Crystals of space group I-42m: effective electron mass, minimum direct gap and density

This table holds calculated values of the effective electron mass, minimum direct gap and density for 10 crystals of space group I-42m. The calculations were done in VASP at the r2SCAN level. Unlike the other columns, the mean atomic mass needs no calculation of the crystal. The formula fixes it. A word of caution: such calculations say nothing about whether all of these crystals can be made, and some of them exist only on paper.

<table>
<tr><th>crystal</th><th>mean atomic mass (u)</th><th>electron mass (mₑ)</th><th>minimum direct gap (eV)</th><th>density (g/cm³)</th></tr>
<tr><td>TiCdCu2Te4</td><td>99.7</td><td>0.77</td><td>0.7</td><td>5.72</td></tr>
<tr><td>AlAgHg2S4</td><td>83.0</td><td>0.14</td><td>0.9</td><td>5.85</td></tr>
<tr><td>Li2CdGeTe4</td><td>88.7</td><td>0.26</td><td>1.1</td><td>4.72</td></tr>
<tr><td>GaCd2AgS4</td><td>66.3</td><td>0.16</td><td>1.4</td><td>4.69</td></tr>
<tr><td>AlGaAg2S4</td><td>55.1</td><td>0.22</td><td>1.5</td><td>4.30</td></tr>
<tr><td>CaZn3O4</td><td>37.5</td><td>0.28</td><td>1.9</td><td>4.77</td></tr>
<tr><td>Be3HgO4</td><td>36.5</td><td>0.32</td><td>2.3</td><td>6.69</td></tr>
<tr><td>RbScTi2O6</td><td>32.2</td><td>1.39</td><td>2.3</td><td>4.71</td></tr>
<tr><td>Rb3TaO8</td><td>47.1</td><td>1.35</td><td>4.0</td><td>4.67</td></tr>
<tr><td>Zr2HfTiO8</td><td>44.7</td><td>2.95</td><td>4.0</td><td>6.77</td></tr>
</table>

Crystals with a higher mean atomic mass mostly have a smaller minimum direct gap, although this is a tendency rather than a strict rule. Compare Rb3TaO8 with CaZn3O4. Although the mean atomic mass of Rb3TaO8 (47.1 u) is higher than that of CaZn3O4 (37.5 u), the minimum direct gap of Rb3TaO8 (4.0 eV) is larger than that of CaZn3O4 (1.9 eV). Likewise, Zr2HfTiO8 and Be3HgO4 do not follow the tendency. With 44.7 u, the mean atomic mass of Zr2HfTiO8 is higher than the 36.5 u of Be3HgO4, but its minimum direct gap of 4.0 eV is larger than the 2.3 eV found for Be3HgO4.